**Young's modulus, bulk modulus and maximum zone-centre phonon frequency without LO shift of crystals of space group P6_3/mmc**

For 9 crystals of space group P6_3/mmc, we worked out the Young's modulus, bulk modulus and maximum zone-centre phonon frequency without LO shift. The method was SevenNet-0, and the program was SevenNet. The table shows the values. Unlike the other columns, the mean atomic mass is not calculated. It is taken from the formula.

```
crystal    Young's modulus (GPa)  bulk modulus (GPa)  max. phonon at Γ, no LO shift (cm⁻¹)  mean atomic mass (u)
Ta3Al3C5                     254                 209                                 767.4                  62.2
Zn2Al2O5                     146                 167                                 691.8                  29.4
VMo2N3                       376                 355                                 662.0                  47.5
LaCrO3                       117                 135                                 653.3                  47.8
Zn2In2O5                     111                 137                                 641.8                  48.9
ScZn4InO7                    120                 138                                 640.4                  41.0
Zn2Ga2O5                     124                 156                                 625.8                  38.9
VMo2N                        108                 317                                 515.4                  64.2
V2Mo                          75                 219                                 303.5                  65.9
```

There is a trend in the table. Crystals with a higher maximum zone-centre phonon frequency without LO shift tend to have a higher Young's modulus. The trend does not hold for LaCrO3 and Zn2Ga2O5. LaCrO3 has a maximum zone-centre phonon frequency without LO shift of 653.3 cm⁻¹ and Zn2Ga2O5 one of 625.8 cm⁻¹. Still, the Young's modulus of LaCrO3 is lower: 117 GPa against 124 GPa. Compare VMo2N3 and LaCrO3. Their maximum zone-centre phonon frequency without LO shift is nearly equal, at 662.0 cm⁻¹ and 653.3 cm⁻¹. Their Young's modulus differs clearly, at 376 GPa and 117 GPa.